## Net spin moments per atom of crystals that contain manganese

Here we look at 13 crystals that contain manganese. Their net spin moments per atom were calculated with vdW-DF-cx in SIESTA and are given in the table. Before these calculations, the structures were relaxed with a different method, PBE. Unlike the other columns, the mean atomic mass is not calculated here but taken from the formula.

```
crystal,net moment per atom (μB),mean atomic mass (u)
CaMnO3 (I4/mcm),0.00,28.6
MnFeCo (I4mm),0.00,56.6
MnFe2Ni9 (Cmmm),1.21,57.9
MnFe2CoNi8 (P4mm),1.26,57.9
MnFe2Ni8Pt (P4mm),1.20,69.3
BaMnSbF (P4/nmm),0.00,83.3
BaMnGe (P4/nmm),0.00,88.3
MnFePt (I4mm),0.00,102.0
BaMnPbAs (Imm2),0.00,118.6
Ta3Mn3Sb2 (Pmm2),0.68,118.9
MnNi5Ir6 (P4/mmm),0.07,125.1
MnNi5Pt6 (P4/mmm),0.78,126.6
BaMnPbBi (Imm2),0.01,152.1
```

A similar mean atomic mass does not mean a similar net spin moment per atom: BaMnPbAs has 118.6 u and Ta3Mn3Sb2 has 118.9 u, but their net spin moments per atom are 0.00 μB and 0.68 μB. Knowing the mean atomic mass of a crystal here tells us little about its net spin moment per atom. Averaged over the 5 crystals that contain nickel, the net spin moment per atom is 0.90 μB. For the rest it is 0.09 μB.